Minimum direct gaps for crystals that contain oxygen

The table holds calculated minimum direct gaps. It covers 18 crystals that contain oxygen. The method is PBEsol, and the program is VASP. The crystal structures were relaxed with PBE before these calculations. Mean atomic masses were not calculated by the method. They are taken from the formula.

| crystal | structure | minimum direct gap (eV) | mean atomic mass (u) |
|---|---|---|---|
| Li7TaO6 | R3 | 4.6 | 23.3 |
| ZrHfO4 | Pc | 4.2 | 55.6 |
| ScBBi2O6 | R3 | 3.4 | 57.0 |
| Zr3TiO8 | I-42m | 3.4 | 37.5 |
| ZrTa2CdO8 | Cm | 3.3 | 57.8 |
| PbCO3 | Pnma | 3.2 | 53.4 |
| Lu4NbInO10 | Cc | 3.0 | 66.7 |
| TaNbO5 | Pmn2_1 | 2.8 | 50.6 |
| Y6TeO12 | R-3 | 2.7 | 44.9 |
| LiHf2BiO6 | P4/mmm | 2.4 | 66.9 |
| ZrWO5 | I4mm | 1.3 | 50.7 |
| ZrHf2GeO8 | Pmm2 | 1.0 | 54.1 |
| MgZn2SnO4 | P-42m | 0.9 | 42.2 |
| MgV2SiO8 | Amm2 | 0.8 | 23.5 |
| GeSnO4 | Cmmm | 0.6 | 42.6 |
| Zn3SO2 | Imm2 | 0.4 | 43.4 |
| Cu7AgO4 | R-3m | 0.3 | 51.4 |
| ZnGaTlO4 | R3m | 0.3 | 57.6 |

The mean minimum direct gap is 0.5 eV for the 3 crystals that contain zinc. For the remaining crystals it is 2.5 eV. The minimum direct gaps and the mean atomic masses in this table are not clearly related.